For 8 crystals with the zinc-blende structure, the lattice thermal conductivity at 300 K and shear modulus were calculated with PET-OMat-S, using UPET 0.3.1, and are collected in the table below.

| crystal | lattice thermal conductivity at 300 K (W/(m K)) | shear modulus (GPa) |
|---|---|---|
| BP | 409.30 | 149.4 |
| SiGe | 114.79 | 53.3 |
| ZnSe | 15.96 | 27.7 |
| InAs | 22.41 | 26.1 |
| CdS | 17.52 | 18.4 |
| HgTe | 1.72 | 17.6 |
| InSb | 10.88 | 16.4 |
| InBi | 5.18 | 9.4 |

Of the crystals in the table, BP has the highest lattice thermal conductivity at 300 K (409.30 W/(m K)) and HgTe has the lowest lattice thermal conductivity at 300 K (1.72 W/(m K)). The shear modulus mostly follows the lattice thermal conductivity at 300 K: crystals with a higher lattice thermal conductivity at 300 K generally show a higher shear modulus. Compare InAs with ZnSe: the lattice thermal conductivity at 300 K is higher for InAs (22.41 W/(m K)) than for ZnSe (15.96 W/(m K)), while the shear modulus of InAs (26.1 GPa) is lower than that of ZnSe (27.7 GPa). This is an exception to the tendency. Along the series InAs 22.41 W/(m K), InSb 10.88 W/(m K), InBi 5.18 W/(m K), where one element moves down its group, the lattice thermal conductivity at 300 K falls at each step.